Calculated values of mean nearest-neighbour distance, formation energy, effective hole mass and band gap for crystals of 5 elements

We calculated the mean nearest-neighbour distance, formation energy, effective hole mass and band gap of 10 crystals of 5 elements with vdW-DF-cx as implemented in SIESTA 5.4.2, and the values are collected in the table.

```
crystal              mean nearest-neighbour distance (Å)  formation energy (eV/atom)  hole mass (mₑ)  band gap (eV)
Rb2Zr2Au2PN3 (Fmm2)                                2.236                       −0.64           0.388           0.74
Cs2Y2Hg2Se3S3 (Cm)                                 2.771                       −1.52           0.498           1.74
Cs2Y2Hg2SeS5 (Amm2)                                2.742                       −1.59           0.579           1.96
LaYScAlO6 (R3)                                     2.029                       −3.63           1.803           4.32
Zn4Si2GeSnN8 (P1)                                  1.867                       −0.72           0.628           1.94
Cs2Y2Hg2Se5S (Amm2)                                2.819                       −1.47           0.465           1.60
ZrHfTiSiO8 (Pmm2)                                  1.841                       −3.24           2.101           3.06
BaSrHfTiO6 (Pmmm)                                  2.161                       −3.58           1.213           2.36
Rb2Hf2Au2PN3 (Fmm2)                                2.225                       −0.64           0.485           0.87
Li4SiPCN3 (Amm2)                                   1.754                       −0.37           0.881           1.15
```

In most cases, a larger mean nearest-neighbour distance was accompanied by a smaller effective hole mass. The trend was broken by Cs2Y2Hg2Se3S3 and Rb2Zr2Au2PN3: although the mean nearest-neighbour distance was larger for Cs2Y2Hg2Se3S3 (2.771 Å) than for Rb2Zr2Au2PN3 (2.236 Å), the effective hole mass of Cs2Y2Hg2Se3S3 was larger, at 0.498 mₑ against 0.388 mₑ. Another exception concerned Cs2Y2Hg2SeS5 and Rb2Hf2Au2PN3. The mean nearest-neighbour distance of Cs2Y2Hg2SeS5, 2.742 Å, was larger than the 2.225 Å of Rb2Hf2Au2PN3, whereas its effective hole mass, 0.579 mₑ, was larger than the 0.485 mₑ found for Rb2Hf2Au2PN3.